Computed band gaps for a set of crystals that contain antimony

Listed here are 17 crystals that contain antimony together with their band gaps, as calculated in VASP 6.6.1 at the mBJ level. The crystal structures were relaxed beforehand with PBE. No calculation is needed for the mean atomic mass, which is determined by the formula. It should be borne in mind that such calculations do not establish whether all of these crystals can be made. Some are only on paper.

<table>
<tr><th>crystal</th><th>mean atomic mass (u)</th><th>band gap (eV)</th></tr>
<tr><td>Cs3KAg2Sb2 (Pm)</td><td>112</td><td>1.79</td></tr>
<tr><td>In4SbAs3 (Amm2)</td><td>101</td><td>0.00</td></tr>
<tr><td>In4SbAs2P (P-42m)</td><td>95</td><td>0.26</td></tr>
<tr><td>GeSb2Se4 (I-4m2)</td><td>90</td><td>0.00</td></tr>
<tr><td>Ga2SbAs (Pmc2_1)</td><td>84</td><td>0.53</td></tr>
<tr><td>Ga3SbAs2 (P3m1)</td><td>80</td><td>0.18</td></tr>
<tr><td>Bi3SbO7 (P-1)</td><td>78</td><td>3.04</td></tr>
<tr><td>GeSb2S4 (I-4m2)</td><td>63</td><td>0.00</td></tr>
<tr><td>Ta3SbO10 (Pm)</td><td>59</td><td>2.14</td></tr>
<tr><td>B3Sb2As (P3m1)</td><td>58</td><td>1.04</td></tr>
<tr><td>TaSbO5 (C2/m)</td><td>55</td><td>2.90</td></tr>
<tr><td>TaSbO5 (Amm2)</td><td>55</td><td>2.18</td></tr>
<tr><td>NaTaAgSbO6 (R3)</td><td>53</td><td>2.05</td></tr>
<tr><td>AgSbF4 (R-3m)</td><td>51</td><td>3.54</td></tr>
<tr><td>NaSbO3 (R-3)</td><td>39</td><td>4.59</td></tr>
<tr><td>BSbO3 (P2_1/m)</td><td>36</td><td>4.72</td></tr>
<tr><td>AlSbO4 (P3_121)</td><td>35</td><td>4.79</td></tr>
</table>

Crystals that contain oxygen, of which there are 8, have a mean band gap of 3.30 eV. The rest average 0.82 eV. On the whole, the mean atomic mass tends to be lower where the band gap is larger. The tendency does not hold for Cs3KAg2Sb2 and GeSb2S4. Although Cs3KAg2Sb2 has a larger band gap (1.79 eV, against 0.00 eV for GeSb2S4), its mean atomic mass of 112 u is higher than the 63 u of GeSb2S4.